The volume per atom and density of crystals that contain gallium

For 12 crystals that contain gallium, we collect here the volume per atom and density as calculated with PBE using VASP. The mean atomic mass is not a calculated result but follows directly from the chemical formula.

```
crystal           volume per atom (Å³)  mean atomic mass (u)  density (g/cm³)
Al2GaN3 (Imm2)                    11.0                  27.6            4.162
Al2GaP3 (Cmmm)                    18.6                  36.1            3.223
DyGaH4 (P6/mmm)                   10.2                  39.4            6.404
Ga2GeO3 (P-4m2)                   12.1                  43.3            5.939
Ga3As2N (P-3m1)                   16.2                  62.2            6.361
Ga5As3P2 (I-4m2)                  22.5                  63.5            4.684
Ga4BiP3 (P-4m2)                   23.6                  72.6            5.104
Ga3InAs4 (Amm2)                   25.2                  78.0            5.129
Al3GaSb4 (Pmm2)                   30.2                  79.7            4.383
Al2GaSb3 (P-4m2)                  23.4                  81.5            5.783
Ga3Bi2N3 (R32)                    18.6                  83.6            7.455
GaSb3 (Pm-3n)                     26.5                 108.8            6.826
```

The volume per atom and the mean atomic mass tend to rise together, with a larger volume per atom generally accompanied by a higher mean atomic mass. Not every crystal follows this pattern. Compare Ga4BiP3 and Ga3Bi2N3, whose volume per atom values are 23.6 Å³ and 18.6 Å³, respectively. Although the volume per atom of Ga4BiP3 is larger, its mean atomic mass (72.6 u) is lower than that of Ga3Bi2N3 (83.6 u). We see a further exception when comparing Al2GaP3 with Ga2GeO3. The volume per atom is larger for Al2GaP3 than for Ga2GeO3 (18.6 Å³ and 12.1 Å³), whereas the mean atomic mass of Al2GaP3, 36.1 u, is lower than the 43.3 u of Ga2GeO3. At one end of the range sits Al3GaSb4, with a volume per atom of 30.2 Å³. At the other end is DyGaH4, with 10.2 Å³.